**Table of crystals with the spinel structure with computed formation energy, maximum atomic spin moment and lattice parameter a**

The table below lists formation energy, maximum atomic spin moment and lattice parameter a for 8 crystals with the spinel structure, all calculated with PBEsol in Quantum ESPRESSO.

| crystal | formation energy (eV/atom) | max. spin moment of an atom (μB) | a (Å) |
|---|---|---|---|
| CrIn2O4 | -1.4272 | 2.87 | 8.9847 |
| Ni2SiO4 | -1.5449 | 1.56 | 8.0252 |
| TiFe2O4 | -1.8962 | 3.37 | 8.3992 |
| NiRh2O4 | -0.6840 | 1.17 | 8.4357 |
| Cr2FeO4 | -1.7302 | 3.05 | 8.2736 |
| ZnFe2S4 | -0.5468 | 0.91 | 9.5117 |
| Al2CoO4 | -2.3949 | 2.35 | 8.0934 |
| MgCr2Se4 | -0.6793 | 2.83 | 10.6071 |

On the whole, the lattice parameter a follows the formation energy: a crystal with a higher formation energy usually has a larger lattice parameter a. Look at Ni2SiO4 and TiFe2O4 to see that the rule is not strict: Ni2SiO4 has a higher formation energy (-1.5449 eV/atom against -1.8962 eV/atom), but a smaller lattice parameter a (8.0252 Å against 8.3992 Å). At one end of the lattice parameter a range we find MgCr2Se4 with 10.6071 Å, and at the other end Ni2SiO4 with 8.0252 Å. With formation energies of -0.6840 eV/atom and -0.6793 eV/atom, NiRh2O4 and MgCr2Se4 are almost alike in this respect, yet their lattice parameters a differ clearly (8.4357 Å and 10.6071 Å). Taking the 3 crystals that contain chromium on their own gives a mean lattice parameter a of 9.2885 Å, against 8.4930 Å for the others.